Crystals that contain tin: shear modulus, transverse speed of sound and formation energy

We collect here the shear modulus, transverse speed of sound and formation energy of 18 crystals that contain tin. PET-OMat-S calculations in UPET provide every value. Calculations like these do not establish that every crystal here can be made. Several exist only on paper.

```
crystal        structure  shear modulus (GPa)  transverse speed of sound (km/s)  formation energy (eV/atom)
Si3SnC4            P-43m               149.49                              5.82                      0.0834
Mg3Si2Ge2SnN8         P1                78.20                              4.26                     -0.6646
Si5Sn               P3m1                47.48                              3.87                      0.1093
ZrFe2Sn          Heusler                96.79                              3.32                     -0.2243
Si4Ge5Sn             I-4                46.44                              3.31                      0.0414
FeRu2Sn3            Imma                62.93                              2.69                     -0.0698
Ge4SnC                Cm                37.45                              2.63                      0.4361
Co3Mo3Si2GeSn         Pm                44.94                              2.37                     -0.1076
Ge12SnPb3             Pm                26.68                              2.12                      0.1267
Ge4SnPb             P3m1                24.69                              2.06                      0.1358
ZnNiSn2            P-3m1                30.99                              2.02                     -0.1549
MoGeSnC             Pmm2                23.73                              1.92                      0.6403
Sn2TeS            P4/mmm                20.60                              1.91                     -0.2763
CoCuPdSn            Pmm2                35.63                              1.91                     -0.0463
BaHg2SnSe4          I222                13.29                              1.43                     -0.6929
GeSn2TeSe3            P1                10.64                              1.37                     -0.2589
Ni3Au3Sn2             Pm                23.25                              1.34                     -0.0474
InAg6Sn             Pmm2                15.06                              1.28                      0.0363
```

InAg6Sn has the lowest transverse speed of sound of the set and Si3SnC4 the highest, with 1.28 km/s and 5.82 km/s. The table shows a tendency for the transverse speed of sound to increase along with the shear modulus. CoCuPdSn and Ge4SnPb run against this trend: CoCuPdSn has the higher shear modulus (35.63 GPa against 24.69 GPa), yet its transverse speed of sound is lower, 1.91 km/s against 2.06 km/s. Averaged over the 5 crystals that contain silicon, the transverse speed of sound comes to 3.93 km/s, compared with 2.00 km/s for the rest.